## Calculated change in volume per atom, maximum gap near the Fermi level and distance to the site's neighbours of antimony-doped crystals

Below are the change in volume per atom, maximum gap near the Fermi level and distance to the site's neighbours of 10 antimony-doped crystals. The values are results of r2SCAN calculations carried out with the unnamed plane-wave code.

| crystal | crystal structure | defect | change in volume (%) | max. gap near the Fermi level (eV) | mean distance to neighbours (Å) |
|---|---|---|---|---|---|
| In2Si2O7 | Fd-3m | Sb-doped, cell of 44 atoms | 4.19 | 2.25 | 1.96 |
| SrSiO3 | C2/c | Sb-doped, cell of 30 atoms | 2.41 | 1.72 | 1.96 |
| SiO2 | I-42d | Sb-doped, cell of 48 atoms | 2.40 | 2.94 | 1.98 |
| ZnSiP2 | I-42d | Sb-doped, cell of 40 atoms | 2.15 | 0.74 | 2.68 |
| Hf3N4 | I-43d | Sb-doped, cell of 28 atoms | 1.80 | 0.43 | 2.39 |
| OsAs2 | Pnnm | Sb-doped, cell of 24 atoms | 1.66 | 0.75 | 2.59 |
| Na2Ge3P3 | C2/m | Sb-doped, cell of 48 atoms | 1.18 | 1.36 | 2.64 |
| MgHgTeSe | R3m | Sb-doped, cell of 28 atoms | 1.08 | 0.77 | 2.74 |
| TaBiO4 | P-1 | Sb-doped, cell of 24 atoms | 0.35 | 3.29 | 2.46 |
| BaYAgTe3 | Cmcm | Sb-doped, cell of 36 atoms | -0.30 | 0.94 | 2.98 |

The distance to the site's neighbours and the change in volume per atom tend to change in opposite directions: crystals with a larger distance to the site's neighbours mostly have a smaller change in volume per atom. This does not hold for Sb-doped ZnSiP2 and Sb-doped TaBiO4: Sb-doped ZnSiP2 has the larger distance to the site's neighbours of the two, 2.68 Å compared with 2.46 Å, while its change in volume per atom of 2.15 % is larger than the 0.35 % of Sb-doped TaBiO4. For the 4 crystals that contain oxygen, the mean distance to the site's neighbours is 2.09 Å. The rest have a mean of 2.67 Å.